### Exercise: comparing maximum shift of a host atom, outward shift of the neighbours and density of states near the Fermi level across gallium vacancies

Here are 9 gallium vacancies together with their maximum shift of a host atom, outward shift of the neighbours and density of states near the Fermi level. These values are calculated, not measured: the method is r2SCAN, and the program is the unnamed code.

| crystal | crystal structure | defect | max. shift of a host atom (Å) | mean outward shift of neighbours (Å) | DOS within 0.4 eV of the Fermi level (states/eV per atom) |
|---|---|---|---|---|---|
| NaLiGa8 | C2/m | Ga vacancy (site 4 of 4), cell of 29 atoms | 0.2 | -0.104 | 0.3 |
| Ga5Pd | I4/mcm | Ga vacancy (10-fold site), cell of 47 atoms | 0.2 | -0.127 | 0.3 |
| Ga3Pt2 | P-3m1 | Ga vacancy (6-fold site), cell of 29 atoms | 0.1 | 0.004 | 0.2 |
| SrGa2NiPt | P4/nmm | Ga vacancy (4-fold site), cell of 29 atoms | 0.1 | 0.073 | 0.5 |
| ScZrGa2Ge2 | Amm2 | Ga vacancy (site 1 of 2), cell of 35 atoms | 0.1 | -0.052 | 0.4 |
| Ga7Pt3 | Im-3m | Ga vacancy (7-fold site), cell of 39 atoms | 0.4 | 0.000 | 0.3 |
| GaBSb2 | P3m1 | Ga vacancy (site 2 of 2), cell of 31 atoms | 0.3 | -0.303 | 0.1 |
| Ga4In2Sb5As | Pm | Ga vacancy (site 2 of 4), cell of 23 atoms | 0.3 | -0.184 | 0.3 |
| Nb3Ga | Pm-3n | Ga vacancy, cell of 31 atoms | 0.0 | 0.009 | 1.2 |

As a rule, a larger maximum shift of a host atom tends to come with a smaller outward shift of the neighbours in this table, though not in every case. A departure from this is found for the Ga vacancy in Ga7Pt3 and the Ga vacancy in Ga5Pd. Although the maximum shift of a host atom of the Ga vacancy in Ga7Pt3 is larger (0.4 Å versus 0.2 Å), its outward shift of the neighbours is larger (0.000 Å versus -0.127 Å). The 3 crystals that contain platinum have a mean outward shift of the neighbours of 0.026 Å. For the others, the mean is -0.127 Å. Reading down the outward shift of the neighbours column, the Ga vacancy in SrGa2NiPt has the largest value at 0.073 Å, and the Ga vacancy in GaBSb2 has the smallest at -0.303 Å.